# Computed values: surface energy and mean nearest-neighbour distance of films with (0001) faces that contain oxygen

In this example, SevenNet and SevenNet-0+D3(BJ) were used to calculate the surface energy and mean nearest-neighbour distance for 8 films with (0001) faces that contain oxygen, and the results are collected in the table below.

```json
[
  {"crystal": "SiO2(0001)", "crystal structure": "P3_221", "film": "9.1 Å", "surface energy (J/m²)": 2.4, "mean nearest-neighbour distance (Å)": 1.597},
  {"crystal": "Gd2O3(0001)", "crystal structure": "P-3m1", "film": "11.7 Å", "surface energy (J/m²)": 1.1, "mean nearest-neighbour distance (Å)": 2.313},
  {"crystal": "GaInO3(0001)", "crystal structure": "R-3", "film": "18.8 Å", "surface energy (J/m²)": 1.3, "mean nearest-neighbour distance (Å)": 1.998},
  {"crystal": "Al2O3(0001)", "crystal structure": "R-3c", "film": "6.5 Å", "surface energy (J/m²)": 1.9, "mean nearest-neighbour distance (Å)": 1.784},
  {"crystal": "Ga2O3(0001)", "crystal structure": "R-3c", "film": "4.5 Å", "surface energy (J/m²)": 1.3, "mean nearest-neighbour distance (Å)": 1.833},
  {"crystal": "In2O3(0001)", "crystal structure": "R-3c", "film": "4.8 Å", "surface energy (J/m²)": 1.3, "mean nearest-neighbour distance (Å)": 2.042},
  {"crystal": "SnO2(0001)", "crystal structure": "P3_221", "film": "10.4 Å", "surface energy (J/m²)": 0.9, "mean nearest-neighbour distance (Å)": 1.956},
  {"crystal": "GeO2(0001)", "crystal structure": "P3_221", "film": "5.7 Å", "surface energy (J/m²)": 1.8, "mean nearest-neighbour distance (Å)": 1.710}
]
```

- The largest mean nearest-neighbour distance belongs to Gd2O3(0001), at 2.313 Å. At the other end sits SiO2(0001), whose mean nearest-neighbour distance of 1.597 Å is the smallest in the table.
- As a general pattern, the mean nearest-neighbour distance tends to be smaller where the surface energy is higher. Some crystals may not follow it.
- Not every pair follows it. Compare In2O3(0001) and SnO2(0001): the surface energy of In2O3(0001) is 1.3 J/m², that of SnO2(0001) is 0.9 J/m², but for the mean nearest-neighbour distance we find 2.042 Å for In2O3(0001) and 1.956 Å for SnO2(0001), so the mean nearest-neighbour distance of In2O3(0001) is larger.